## Crystals that contain indium, formation energy and mean nearest-neighbour distance

The table below holds the formation energy and mean nearest-neighbour distance for 16 crystals that contain indium. All values are computed with PBEsol in the unnamed code.

```
crystal      structure  formation energy (eV/atom)  mean nearest-neighbour distance (Å)
Ga3InO6             R3                       -1.83                               1.9549
Li3In2            R-3m                       -0.33                               2.8184
InAuPdGe          P3m1                       -0.26                               2.6341
AlGa3In2Sb6       P31m                       -0.08                               2.6757
Mg3In2O5F2      I4/mmm                       -1.96                               2.0602
ZrInNi4          F-43m                       -0.42                               2.5518
Al2GaInBAs5        R3m                       -0.12                               2.3631
GaInO3            R-3c                       -1.68                               1.9968
In2HgTe4          Ama2                       -0.24                               2.7927
AlIn5Sb4As2         Cm                       -0.11                               2.6615
CaInAsO         P6_3mc                       -1.44                               2.2871
Zn3InSe3S       P4/mmm                       -0.44                               2.6484
Al3GaIn2As6         C2                       -0.32                               2.4896
In4AsP3           P3m1                       -0.19                               2.5584
In3CuAu2Sn6         Cm                       -0.02                               2.7846
AlGa2InSe6          R3                       -0.52                               2.5395
```

I find the largest mean nearest-neighbour distance for Li3In2 (2.8184 Å) and the smallest mean nearest-neighbour distance for Ga3InO6 (1.9549 Å). Most crystals with a higher formation energy also come out with a larger mean nearest-neighbour distance. Al2GaInBAs5 has a higher formation energy than Zn3InSe3S (-0.12 eV/atom against -0.44 eV/atom), yet its mean nearest-neighbour distance is smaller (2.3631 Å against 2.6484 Å).

These results do not establish that all of the crystals can be produced. Some of them have so far only been described on paper.